This table gives calculated values of the maximum shift of a host atom, density of states near the Fermi level and outward shift of the neighbours for 16 silicon vacancies, obtained with PBEsol in VASP.

| crystal | crystal structure | defect | max. shift of a host atom (Å) | DOS within 0.4 eV of the Fermi level (states/eV per atom) | mean outward shift of neighbours (Å) |
|---|---|---|---|---|---|
| YRu2Si2 | I4/mmm | Si vacancy, cell of 24 atoms | 0.1 | 0.67 | -0.1 |
| LaPt2Si | R-3m | Si vacancy, cell of 31 atoms | 0.1 | 0.51 | 0.0 |
| CaPd2Si2 | I4/mmm | Si vacancy, cell of 24 atoms | 0.1 | 0.50 | 0.1 |
| TiSi2 | Fddd | Si vacancy, cell of 35 atoms | 0.1 | 0.45 | 0.0 |
| CoSi2 | fluorite | Si vacancy, cell of 23 atoms | 0.0 | 0.44 | 0.0 |
| TiPt7Si8 | Pm | Si vacancy (site 2 of 8), cell of 31 atoms | 0.1 | 0.36 | 0.0 |
| NbSiC2 | P3m1 | Si vacancy (site 2 of 2), cell of 31 atoms | 0.3 | 0.33 | 0.3 |
| WSiC2 | P3m1 | Si vacancy, cell of 35 atoms | 0.2 | 0.33 | 0.2 |
| CoNiSi4 | R-3m | Si vacancy (4-fold site), cell of 23 atoms | 0.1 | 0.32 | 0.0 |
| ZrTi3Si8 | Amm2 | Si vacancy (next to 4 Si and 4 Ti), cell of 35 atoms | 0.1 | 0.30 | 0.0 |
| TaSiC2 | R3m | Si vacancy, cell of 27 atoms | 0.4 | 0.28 | 0.3 |
| Li2Si | R-3m | Si vacancy, cell of 23 atoms | 0.6 | 0.26 | -0.3 |
| PdPt3Si4 | Pm | Si vacancy (site 2 of 4), cell of 31 atoms | 0.2 | 0.23 | 0.0 |
| Si4Ge3Sn | P3m1 | Si vacancy (next to 1 Ge and 3 Si), cell of 31 atoms | 2.1 | 0.19 | -0.5 |
| Si7C | P-4m2 | Si vacancy (site 1 of 4), cell of 31 atoms | 0.4 | 0.18 | -0.3 |
| Si3C | P-4m2 | Si vacancy (next to 4 Si), cell of 31 atoms | 0.4 | 0.12 | -0.2 |

In most of the table, where the density of states near the Fermi level is higher, the maximum shift of a host atom is smaller. Compare the Si vacancy in YRu2Si2 (density of states near the Fermi level 0.67 states/eV per atom, maximum shift of a host atom 0.1 Å) with the Si vacancy in CoSi2 (density of states near the Fermi level 0.44 states/eV per atom, maximum shift of a host atom 0.0 Å). The density of states near the Fermi level is higher for the Si vacancy in YRu2Si2, but the maximum shift of a host atom is larger, contrary to the tendency. In the same way, the maximum shift of a host atom of the Si vacancy in NbSiC2 (0.3 Å) is larger than that of the Si vacancy in ZrTi3Si8 (0.1 Å), even though the Si vacancy in NbSiC2 has the higher density of states near the Fermi level of the two (0.33 states/eV per atom and 0.30 states/eV per atom respectively).